Calculated values of formation energy and effective hole mass are given below for 17 crystals of three elements. All were obtained with optB88-vdW using VASP 6.6.1.

```
crystal,structure,formation energy (eV/atom),hole mass (mₑ)
ZnBeS2,Pmc2_1,-1.11,0.593
Zn4TeSe3,P-43m,-0.63,0.183
GeBi2Te4,R3m,-0.18,0.361
HfPtSi,half-Heusler,-0.98,0.413
ZnBeTe2,Pmc2_1,-0.42,0.323
GaBP2,P-4m2,-0.22,0.249
AlSiSe,R-3m,-0.56,0.345
Al2TeSe,R3m,-0.60,0.350
InBN2,P-4m2,-0.09,0.291
MgP2O6,C2/m,-2.37,2.102
MgSb2O6,C2/m,-1.81,3.320
Mg4TeSe3,P-43m,-1.24,0.486
BiSeS,C2/m,-0.38,0.450
MgTiO3,R3c,-3.28,1.957
AlSiTe,R-3m,-0.30,0.313
YGaN2,R-3m,-0.98,0.680
YAlO3,cubic perovskite,-3.60,0.754
```

The effective hole mass ranges from 0.183 mₑ for Zn4TeSe3 to 3.320 mₑ for MgSb2O6. Crystals with a higher formation energy tend to have a smaller effective hole mass. This tendency is not followed by GeBi2Te4 and Zn4TeSe3. Although GeBi2Te4 has the higher formation energy (-0.18 eV/atom against -0.63 eV/atom), its effective hole mass is larger (0.361 mₑ against 0.183 mₑ). For the 4 crystals that contain oxygen, the effective hole mass averages 2.033 mₑ, whereas the remaining crystals average 0.387 mₑ.